Comparing mean nearest-neighbour distance and surface energy across films with (0001) faces

Here, 7 films with (0001) faces are listed with their mean nearest-neighbour distance and surface energy. Each value was computed with CHGNet 0.3.0 in the chgnet package.

| crystal | crystal structure | film | mean nearest-neighbour distance (Å) | surface energy (J/m²) |
|---|---|---|---|---|
| Tl(0001) | hcp | 8.3 Å | 3.468 | 0.2 |
| Ti(0001) | hcp | 6.9 Å | 2.768 | 0.6 |
| VSi2(0001) | P6_422 | 8.4 Å | 2.480 | 0.8 |
| Fe3Co2(0001) | R-3m | 4.1 Å | 2.358 | 1.6 |
| In2O3(0001) | R-3c | 7.4 Å | 2.093 | 0.8 |
| Ti2O3(0001) | R-3c | 7.0 Å | 1.923 | 0.8 |
| Si3N4(0001) | P6_3/m | 5.8 Å | 1.677 | 2.2 |

Among these crystals, the surface energy is highest for Si3N4(0001), with 2.2 J/m². It is lowest for Tl(0001), with 0.2 J/m². The columns for mean nearest-neighbour distance and surface energy show a trend. The surface energy mostly decreases as the mean nearest-neighbour distance increases. The trend does not hold for Fe3Co2(0001) and Ti2O3(0001). Fe3Co2(0001) has a mean nearest-neighbour distance of 2.358 Å, while Ti2O3(0001) has 1.923 Å. However, Fe3Co2(0001) has a surface energy of 1.6 J/m², which is higher than the 0.8 J/m² of Ti2O3(0001).